# Point defects in crystals that contain molybdenum: calculated maximum atomic spin moment and gap between filled and empty levels

Below, 11 point defects in crystals that contain molybdenum are listed together with their maximum atomic spin moment and gap between filled and empty levels, which were obtained from r2SCAN+rVV10 calculations in VASP.

\begin{tabular}{lrrrr}
\hline
crystal & crystal structure & defect & max. spin moment of an atom (μB) & gap between filled and empty levels (eV) \\
\hline
W2Mo2Se7S & P3m1 & Fe-doped, cell of 36 atoms & 2.9 & 0.00 \\
WMoTe4 & Cm & Cr-doped, cell of 36 atoms & 2.5 & 0.42 \\
MoS2 & P6\_3/mmc & Mo-on-S antisite, cell of 24 atoms & 2.0 & 0.22 \\
W3MoS8 & Pmm2 & Mo-on-S antisite (site 2 of 4), cell of 24 atoms & 1.9 & 0.22 \\
Mo2TeS3 & P3m1 & Mo-on-Te antisite, cell of 24 atoms & 1.9 & 0.00 \\
MoO3 & Pnma & 25\% Li & 0.9 & 1.31 \\
WMo3Te5S3 & Cm & F-doped, cell of 24 atoms & 0.8 & 0.15 \\
MoTe2 & R3m & Mo vacancy, cell of 35 atoms & 0.4 & 0.06 \\
Mo2TeSe2S & P3m1 & Mo vacancy (next to 3 S and 3 Se), cell of 23 atoms & 0.3 & 0.00 \\
Mo4Te4Se3S & P3m1 & Ta-doped, cell of 48 atoms & 0.2 & 0.03 \\
WMo2Te4Se2 & P3m1 & P-doped, cell of 63 atoms & 0.2 & 0.26 \\
\hline
\end{tabular}

The gap between filled and empty levels does not follow the maximum atomic spin moment in any clear way here. Averaged over the 7 crystals that contain sulfur, the gap between filled and empty levels is 0.09 eV, while the remaining crystals average 0.51 eV.